## Band gap and effective electron mass of crystals that contain sulfur

The table lists the band gap and effective electron mass of 8 crystals that contain sulfur, calculated with BLYP in SIESTA 5.4.2. Structures used here come from an earlier relaxation with r2SCAN. Mean atomic masses come from the formulas, not from the calculations. Calculations of this kind do not show whether all of these crystals can be made. Some exist only on paper.

| crystal | structure | band gap (eV) | mean atomic mass (u) | electron mass (mₑ) |
|---|---|---|---|---|
| SrAgSF | P4/nmm | 1.40 | 61.64 | 0.340 |
| SnPb4Te3S2 | R-3m | 0.51 | 139.44 | 0.169 |
| InS | Pnnm | 1.42 | 73.44 | 0.343 |
| Pb5Te2SeS2 | I4mm | 0.69 | 143.43 | 1.056 |
| SrAgSBr | P4/nmm | 0.99 | 76.86 | 0.345 |
| MgZnCd2S4 | P3m1 | 1.65 | 55.34 | 0.181 |
| SrAgSCl | P4/nmm | 1.38 | 65.75 | 0.289 |
| SrAgHS | P4/nmm | 1.47 | 57.14 | 0.273 |

Crystals with a larger band gap mostly have a lower mean atomic mass. Compare InS and SrAgSF: the band gap is 1.42 eV for InS and 1.40 eV for SrAgSF, while the mean atomic mass is 73.44 u and 61.64 u. So the crystal with the larger band gap here has the higher mean atomic mass.